### Crystals of three elements compared by Young's modulus, minimum optical phonon frequency, density and maximum zone-centre phonon frequency without LO shift

Tabulated are calculated Young's modulus, minimum optical phonon frequency, density and maximum zone-centre phonon frequency without LO shift (rVV10, the unnamed code) for 10 crystals of three elements.

| crystal | structure | Young's modulus (GPa) | min. optical phonon at Γ (cm⁻¹) | density (g/cm³) | max. phonon at Γ, no LO shift (cm⁻¹) |
|---|---|---|---|---|---|
| TiGaCl6 | R3 | 27 | 85.1 | 2.87 | 323.1 |
| Co3IrSi4 | R3 | 241 | 132.7 | 8.48 | 414.5 |
| GeSnF4 | P2_1 | 30 | 57.9 | 4.50 | 474.6 |
| ScSiTe3 | P-31m | 42 | 54.1 | 4.86 | 485.7 |
| NbPt3S8 | P-3m1 | 59 | -111.8 | 6.47 | 328.4 |
| Mo3Te5Se | R3 | 55 | 92.0 | 7.11 | 284.4 |
| InSbS | C2/m | 25 | 45.5 | 4.92 | 254.3 |
| Sc4GeTe7 | P-3m1 | 48 | 16.2 | 5.23 | 236.4 |
| Zr2Te3Se | P-3m1 | 47 | 49.6 | 5.90 | 218.6 |
| HfIn2Se3 | P2_1/m | 37 | 34.9 | 6.30 | 184.1 |

- Crystals with a higher density mostly have a higher Young's modulus as well.
- Counter to this, the Young's modulus of InSbS (25 GPa) is lower than that of GeSnF4 (30 GPa), although InSbS has the higher density (4.92 g/cm³ against 4.50 g/cm³).
- The trend also fails for HfIn2Se3 versus Sc4GeTe7, where the higher density of HfIn2Se3 (6.30 g/cm³ vs. 5.23 g/cm³) is accompanied by a lower Young's modulus (37 GPa vs. 48 GPa).
- Co3IrSi4 has the highest Young's modulus (241 GPa), InSbS the lowest (25 GPa).

Phonon frequencies listed as negative are imaginary, so the structure in this form is not dynamically stable.